Computed heat capacity at 300 K, shear modulus and elastic constant C13 of crystals that contain aluminium

The table lists heat capacity at 300 K, shear modulus and elastic constant C13 for 12 crystals that contain aluminium. All values were calculated with PET-OMAD-S in UPET.

| crystal | isobaric heat capacity at 300 K (J/(K·mol of atoms)) | shear modulus (GPa) | C13 (GPa) |
|---|---|---|---|
| GaAlSb2 (P-4m2) | 23.4 | 27.86 | 35.44 |
| AlNi (R-3m) | 22.9 | 60.82 | 70.97 |
| Al2SbAs (R3m) | 22.6 | 31.26 | 31.58 |
| AlAgTe2 (I-42d) | 23.7 | 16.35 | 40.57 |
| AlB3P4 (P3m1) | 17.0 | 84.98 | 61.14 |
| GaAl3As4 (I-42m) | 22.5 | 36.68 | 50.25 |
| AlGa3P4 (P3m1) | 21.7 | 43.44 | 36.90 |
| AlGaHgS4 (I-4) | 22.3 | 23.33 | 31.43 |
| AlInCdSe4 (I-4) | 23.6 | 17.56 | 25.14 |
| AlIn2Sb3 (I-4m2) | 23.8 | 23.19 | 35.85 |
| InAlN2 (R3m) | 17.9 | 72.04 | 90.08 |
| Al2CuRh (P4/mmm) | 23.3 | 64.07 | 136.11 |

As a rule, the entries with a higher heat capacity at 300 K are those with a lower shear modulus. Compare Al2CuRh with AlGaHgS4. Al2CuRh has the higher heat capacity at 300 K, 23.3 J/(K·mol of atoms) against 22.3 J/(K·mol of atoms), and still its shear modulus of 64.07 GPa is higher than the 23.33 GPa of AlGaHgS4. Likewise, AlNi has a higher heat capacity at 300 K than GaAl3As4, 22.9 J/(K·mol of atoms) compared with 22.5 J/(K·mol of atoms), while its shear modulus is higher, with 60.82 GPa for AlNi and 36.68 GPa for GaAl3As4. The heat capacity at 300 K is highest for AlIn2Sb3 and lowest for AlB3P4, at 23.8 J/(K·mol of atoms) and 17.0 J/(K·mol of atoms) respectively.